Computed values for crystals of four elements: density and volume per atom

The table covers 10 crystals of four elements. Its columns give the density and volume per atom, as calculated with MACE-MPA-0 in MACE. The mean atomic mass depends only on the formula. The calculations do not affect it.

| crystal | structure | density (g/cm³) | volume per atom (Å³) | mean atomic mass (u) |
|---|---|---|---|---|
| AlGaAsP | P3m1 | 3.81 | 22.1 | 50.7 |
| Ca2ZrTiO6 | I4/m | 4.16 | 12.6 | 31.5 |
| Cd2SeSO8 | Amm2 | 4.40 | 14.6 | 38.7 |
| SnBiPS6 | R3 | 4.43 | 23.0 | 61.2 |
| Al2InBN4 | Cm | 4.63 | 10.6 | 29.5 |
| AlGa6InO12 | P1 | 5.57 | 11.2 | 37.6 |
| ZnIn2PbO6 | P-6m2 | 7.24 | 13.7 | 59.8 |
| Hf2TiVO8 | P-42m | 7.65 | 10.6 | 48.6 |
| EuBi2BrO4 | P4/mmm | 8.04 | 18.4 | 89.2 |
| TiTaRuW | F-43m | 13.45 | 15.9 | 128.4 |

Crystals with a higher mean atomic mass mostly have a larger volume per atom as well. Hf2TiVO8 goes against this tendency when set beside Ca2ZrTiO6. Its mean atomic mass is higher (48.6 u against 31.5 u). Its volume per atom is smaller (10.6 Å³ against 12.6 Å³). The comparison of TiTaRuW with AlGaAsP also runs against the tendency. The mean atomic mass of TiTaRuW is 128.4 u, and that of AlGaAsP is 50.7 u. The volume per atom of TiTaRuW, however, is smaller, at 15.9 Å³ compared with 22.1 Å³.